### Computed values: Fermi velocity and density of states near the Fermi level of crystals that contain tantalum

The table below lists the Fermi velocity and density of states near the Fermi level of 12 crystals that contain tantalum, all calculated with LDA in GPAW. Before these calculations, the crystal structures had been relaxed with r2SCAN.

```
crystal     structure  mean Fermi velocity (×10⁵ m/s)  DOS within 0.2 eV of the Fermi level (states/eV per atom)
TaCo          WC type                            2.63                                                       1.58
Hf2TaC           Imm2                            2.79                                                       0.78
TaWC2            P3m1                            3.71                                                       0.61
Ta2AlCu          Pmmm                            4.04                                                       0.55
TaGeSnC          Pmm2                            4.20                                                       0.55
ZrTaSiGe         Pmmm                            5.80                                                       0.51
HfTaC2          P-6m2                            6.07                                                       0.28
TaNbC2          P-6m2                            6.19                                                       0.44
TaC          P6_3/mmc                            6.24                                                       0.43
TaNbW2           Pmmm                            6.65                                                       0.71
TaC       zinc blende                            6.67                                                       0.38
Ta2SiGe          Pmmm                            7.93                                                       0.43
```

A quick scan shows that the density of states near the Fermi level ranges from 0.28 states/eV per atom for HfTaC2 up to 1.58 states/eV per atom for TaCo. One trend stands out: when the Fermi velocity is higher, the density of states near the Fermi level is in most cases lower. Looking closely, TaNbW2 and ZrTaSiGe do not fit the pattern. The Fermi velocity is 6.65 ×10⁵ m/s for TaNbW2 and 5.80 ×10⁵ m/s for ZrTaSiGe, while the density of states near the Fermi level is 0.71 states/eV per atom for TaNbW2 and 0.51 states/eV per atom for ZrTaSiGe, so the density of states near the Fermi level of TaNbW2 is higher.